Below are electron affinity, minimum direct gap and ionisation energy of 10 films that contain germanium. All values were calculated with revPBE in GPAW. The structures used here are PBE relaxations.

```json
[
  {"crystal": "TiGeO4(010)", "crystal structure": "Cmmm", "film": "16.3 Å", "electron affinity (eV)": 6.38, "minimum direct gap (eV)": 1.094, "ionisation energy (eV)": 7.470},
  {"crystal": "GeSnO4(001)", "crystal structure": "P2_1/c", "film": "5.1 Å", "electron affinity (eV)": 5.97, "minimum direct gap (eV)": 1.084, "ionisation energy (eV)": 7.054},
  {"crystal": "GeO2(100)", "crystal structure": "Pbcn", "film": "4.4 Å", "electron affinity (eV)": 5.74, "minimum direct gap (eV)": 2.151, "ionisation energy (eV)": 7.893},
  {"crystal": "SiGeO4(100)", "crystal structure": "P-42_1m", "film": "8.7 Å", "electron affinity (eV)": 5.38, "minimum direct gap (eV)": 2.842, "ionisation energy (eV)": 8.220},
  {"crystal": "ZnGeN2(100)", "crystal structure": "Pna2_1", "film": "8.3 Å", "electron affinity (eV)": 4.31, "minimum direct gap (eV)": 1.197, "ionisation energy (eV)": 5.434},
  {"crystal": "Ge2TeS(010)", "crystal structure": "Cm", "film": "6.1 Å", "electron affinity (eV)": 3.91, "minimum direct gap (eV)": 1.145, "ionisation energy (eV)": 4.867},
  {"crystal": "Si2GeSn3(010)", "crystal structure": "Imm2", "film": "6.5 Å, H-capped", "electron affinity (eV)": 3.73, "minimum direct gap (eV)": 0.457, "ionisation energy (eV)": 4.184},
  {"crystal": "SiGeSn2(110)", "crystal structure": "C2/m", "film": "12.2 Å, H-capped", "electron affinity (eV)": 3.69, "minimum direct gap (eV)": 0.878, "ionisation energy (eV)": 4.568},
  {"crystal": "Si3GeSn2C4(11-20)", "crystal structure": "P3m1", "film": "3.4 Å", "electron affinity (eV)": 3.60, "minimum direct gap (eV)": 0.877, "ionisation energy (eV)": 4.475},
  {"crystal": "Si4GeSn(100)", "crystal structure": "Imm2", "film": "8.1 Å, H-capped", "electron affinity (eV)": 3.46, "minimum direct gap (eV)": 0.975, "ionisation energy (eV)": 4.430}
]
```

SiGeO4(100) has the largest minimum direct gap in the table, 2.842 eV, and Si2GeSn3(010) the smallest, 0.457 eV. Where the minimum direct gap is larger, the ionisation energy is usually higher too. An exception: ZnGeN2(100) has a larger minimum direct gap than TiGeO4(010) (1.197 eV against 1.094 eV), while its ionisation energy is lower (5.434 eV against 7.470 eV). Mean minimum direct gap: 1.793 eV for the 4 crystals that contain oxygen, 0.921 eV for the rest.